The table below lists the volume per atom and density of 10 crystals that contain molybdenum, as calculated with LDA in SIESTA. While the other values are calculated, the mean atomic mass is simply obtained from the chemical formula.

```
crystal,structure,volume per atom (Å³),density (g/cm³),mean atomic mass (u)
TiMoSe3S,P3m1,19.4,5.889,68.8
VWMo2SO7,Cm,11.7,6.739,47.6
Mo2Te2SeS,P-6m2,21.2,7.298,93.0
Hf2MoSi6,I4/mmm,14.6,7.861,69.0
VMoN2,P-6m2,9.0,8.043,43.7
WMo3Te8,P-6m2,24.5,8.444,124.4
WMoTe2SeS,P3m1,20.9,8.552,107.7
ZrTa2MoSi2,Fmm2,15.8,10.629,100.9
TaMoN,P3m1,12.5,12.919,97.0
Ta5MoC6,C2/m,10.7,13.913,89.4
```

For most pairs of crystals in the table, the one whose mean atomic mass is higher also has the larger volume per atom. The comparison between TaMoN and TiMoSe3S departs from this pattern, since TaMoN has the higher mean atomic mass, 97.0 u against 68.8 u, while its volume per atom is smaller, 12.5 Å³ against 19.4 Å³. Among all entries, WMo3Te8 shows the largest volume per atom and VMoN2 the smallest volume per atom, with values of 24.5 Å³ and 9.0 Å³ respectively. For the 3 entries that contain tellurium, the volume per atom averages 22.2 Å³, compared with 13.4 Å³ for all other entries.